A table of defect formation energy and maximum gap near the Fermi level for point defects in crystals that contain phosphorus

Here we present defect formation energy and maximum gap near the Fermi level for 13 point defects in crystals that contain phosphorus, all calculated with r2SCAN in VASP.

```
crystal      crystal structure                                              defect  defect formation energy (eV)  max. gap near the Fermi level (eV)
GaInAsP                   Pmm2                  P-on-As antisite, cell of 32 atoms                        −0.039                                 0.7
Al5GaAs3P3                P3m1   Ga-on-Al antisite (site 3 of 5), cell of 48 atoms                         0.387                                 1.7
AlGa3P2N2                   Cm                    H interstitial, cell of 33 atoms                         1.075                                 0.7
GaP                zinc blende                  P-on-Ga antisite, cell of 32 atoms                         2.232                                 0.7
SnPS3                       Pc          Sn vacancy (9-fold site), cell of 39 atoms                         2.408                                 1.4
Ga2In6As7P                  Pm                    P interstitial, cell of 33 atoms                         2.714                                 0.3
Al2GaAs2P                   Cm                  P-on-Ga antisite, cell of 36 atoms                         2.896                                 0.8
Cu2WP2Cl2                    –                 Cl vacancy, sheet, cell of 27 atoms                         3.000                                 0.6
Al5GaAs3P2N                 Cm          As vacancy (site 1 of 3), cell of 35 atoms                         3.052                                 0.6
Ga3In4AsP6                  Cm           P vacancy (site 2 of 6), cell of 27 atoms                         3.224                                 0.4
Al2Ga4P5N                   C2                   Ga interstitial, cell of 37 atoms                         3.594                                 0.4
Al5Ga3AsP7                 R3m           P vacancy (site 3 of 7), cell of 47 atoms                         4.038                                 0.5
Al5GaAs2P4                P3m1  Al-on-As antisite (next to 4 Al), cell of 36 atoms                         4.231                                 0.4
```

Among these crystals, the Al-on-As antisite in Al5GaAs2P4 has the highest defect formation energy (4.231 eV) and the P-on-As antisite in GaInAsP the lowest (−0.039 eV). Crystals with a higher defect formation energy tend to have a smaller maximum gap near the Fermi level. The P vacancy in Al5Ga3AsP7 and the P interstitial in Ga2In6As7P go against this trend: the P vacancy in Al5Ga3AsP7 has the higher defect formation energy of the two (4.038 eV against 2.714 eV), yet its maximum gap near the Fermi level is larger (0.5 eV against 0.3 eV). The Sn vacancy in SnPS3 and the P-on-As antisite in GaInAsP do not follow the tendency either, since the Sn vacancy in SnPS3 has the higher defect formation energy (2.408 eV vs. −0.039 eV) while its maximum gap near the Fermi level is larger than that of the P-on-As antisite in GaInAsP (1.4 eV vs. 0.7 eV).

The defects are neutral, and their energies refer to atoms exchanged with the pure elements.